# Table of density of states near the Fermi level, density, net spin moment per atom and degree of spin polarisation near the Fermi level: crystals that contain cobalt

Listed below are density of states near the Fermi level, density, net spin moment per atom and degree of spin polarisation near the Fermi level of 10 crystals that contain cobalt. All values were calculated with r2SCAN using VASP.

```
crystal        structure  DOS within 0.2 eV of the Fermi level (states/eV per atom)  density (g/cm³)  net moment per atom (μB)  degree of spin polarisation (%)
CoNiSi      half-Heusler                                                        1.2             6.35                     0.624                            63.48
Co2NiCu             Pmm2                                                        0.8             9.15                     1.062                            67.40
Fe3Co2Ni          P4/mmm                                                        0.8             8.35                     2.228                            66.43
Co3Ni3PtW          P-4m2                                                        0.8            12.80                     0.586                            25.46
MnCoNi3Pd3         P-4m2                                                        0.7             9.86                     1.151                            61.54
FeCoPt2          Heusler                                                        0.7            14.99                     1.527                            60.16
TiAl3Co3Mo          R-3m                                                        0.7             6.19                     0.579                            25.80
AlCo2              P-3m1                                                        0.6             7.02                     0.949                            38.35
In2Co3Bi2           C2/m                                                        0.4             9.96                     0.518                             1.49
MnCo2Si          Heusler                                                        0.3             7.66                     1.250                            98.87
```

Net spin moment per atom ranges from 0.518 μB for In2Co3Bi2 to 2.228 μB for Fe3Co2Ni. Crystals with a larger net spin moment per atom mostly have a higher degree of spin polarisation near the Fermi level as well. FeCoPt2 and Co2NiCu go against this tendency. The net spin moment per atom of FeCoPt2 is 1.527 μB and that of Co2NiCu is 1.062 μB, but the degree of spin polarisation near the Fermi level of FeCoPt2, 60.16 %, is lower than that of Co2NiCu, 67.40 %.